## Table of mean nearest-neighbour distance, layer spacing and net spin moment per atom, sheets that contain copper

Here are mean nearest-neighbour distance, layer spacing and net spin moment per atom of 6 sheets that contain copper. Every number comes from a rev-vdW-DF2 calculation in VASP.

```
crystal       form  mean nearest-neighbour distance (Å)  layer spacing (Å)  net moment per atom (μB)
CrCuTe2   2 layers                                 2.63             6.0722                      0.75
FeCuCl4   2 layers                                 2.39             5.7949                      0.83
CuSn3O4   2 layers                                 2.06             4.8290                      0.06
FeCuI4    2 layers                                 2.73             6.6296                      0.76
CuCl2     3 layers                                 2.29             5.7111                      0.31
Cu2ReBr6  2 layers                                 2.39             6.1049                      0.33
```

There is a positive tendency between mean nearest-neighbour distance and net spin moment per atom. Where the mean nearest-neighbour distance is larger, the net spin moment per atom is mostly larger too. Compare CrCuTe2 with FeCuCl4: mean nearest-neighbour distance 2.63 Å against 2.39 Å, so CrCuTe2 has the larger mean nearest-neighbour distance. Its net spin moment per atom, 0.75 μB, is still smaller than the 0.83 μB of FeCuCl4. The net spin moment per atom of FeCuCl4 is the largest in the set (0.83 μB), and that of CuSn3O4 is the smallest (0.06 μB).